Crystals that contain gallium: densities of states near the Fermi level

What follows is a table of densities of states near the Fermi level for 10 crystals that contain gallium, computed with PBE in VASP 6.6.1. Only the mean atomic mass is not a calculated value here. It is taken from the formula of each crystal.

| crystal | mean atomic mass (u) | DOS within 0.2 eV of the Fermi level (states/eV per atom) |
|---|---|---|
| GaInN2 (P-6m2) | 53 | 0.01 |
| NdGaO3 (cubic perovskite) | 52 | 1.44 |
| AlGa3 (P4/mmm) | 59 | 0.40 |
| Al3Ga (P2_1/m) | 38 | 0.40 |
| Cr4AlGaC2 (P-6m2) | 41 | 0.84 |
| La2Ga3Ir2Sb3 (Cm) | 124 | 0.36 |
| AlGa3AsPN2 (Cm) | 46 | 0.02 |
| NbGaRhRu (P4mm) | 92 | 0.71 |
| CaGa2Sb2 (R-3m) | 85 | 0.07 |
| GaCd4Ni5 (P4/m) | 81 | 0.58 |

There is no clear pattern linking the mean atomic mass to the density of states near the Fermi level in these data. The density of states near the Fermi level ranges from 0.01 states/eV per atom for GaInN2 up to 1.44 states/eV per atom for NdGaO3.